### Computed bulk modulus, minimum optical phonon frequency, Young's modulus and longitudinal speed of sound of crystals that contain cobalt

This table holds 18 crystals that contain cobalt. Its columns give the bulk modulus, minimum optical phonon frequency, Young's modulus and longitudinal speed of sound. All values came from MACE-MPA-0 calculations in MACE 0.3.16.

```
crystal               bulk modulus (GPa)  min. optical phonon at Γ (cm⁻¹)  Young's modulus (GPa)  longitudinal speed of sound (km/s)
Co2Te3 (R-3)                          71                             86.2                   93.8                               3.891
Co5CuAg6 (P3m1)                      114                             18.7                  108.3                               4.232
Sc5CoSb3 (P6_3/mcm)                   68                             28.2                   89.1                               4.511
Fe2CoPt (Pmmm)                       191                            115.5                  185.6                               4.915
CoNi2Pt (Pmmm)                       208                            102.2                  234.9                               5.112
CoNi2Pt (P2/m)                       220                             87.5                  270.9                               5.370
TaCoIrRu (Pmmm)                      298                             97.5                  375.1                               5.601
FeCo7 (Pmm2)                         179                             79.4                  195.3                               5.614
ScMnCo (Amm2)                        135                             87.9                  137.5                               5.672
CoNi2Pd (C2/m)                       192                            122.4                  232.9                               5.699
FeCoNi2 (P4mm)                       182                            122.8                  209.7                               5.796
Co3PtRuSi10 (Imm2)                   165                             50.5                   83.5                               5.867
GaCo4Ru3 (P4/mmm)                    215                             97.8                  265.2                               5.883
InFe2Co4Si (R-3m)                    191                            124.7                  211.2                               5.977
MnCo5Ni2 (I4/mmm)                    186                             98.4                  257.6                               6.079
Mn2FeCo (Pmm2)                       206                            125.8                  259.8                               6.211
TiCo2PdSi8 (P4/mmm)                  142                             88.3                  133.7                               6.635
VCoSi (half-Heusler)                 193                            237.7                  195.1                               7.208
```

A higher Young's modulus generally went with a higher bulk modulus. This was a tendency, not a strict rule. The tendency failed for MnCo5Ni2 and VCoSi. MnCo5Ni2 had a higher Young's modulus (257.6 GPa against 195.1 GPa). But its bulk modulus of 186 GPa was lower than the 193 GPa of VCoSi.

Co5CuAg6 and Co3PtRuSi10 also broke the trend. The Young's modulus of Co5CuAg6 was 108.3 GPa, and that of Co3PtRuSi10 was 83.5 GPa. So Co5CuAg6 had the higher Young's modulus. Even so, its bulk modulus of 114 GPa was lower than the 165 GPa of Co3PtRuSi10. The Young's modulus ranged from 83.5 GPa for Co3PtRuSi10 to 375.1 GPa for TaCoIrRu.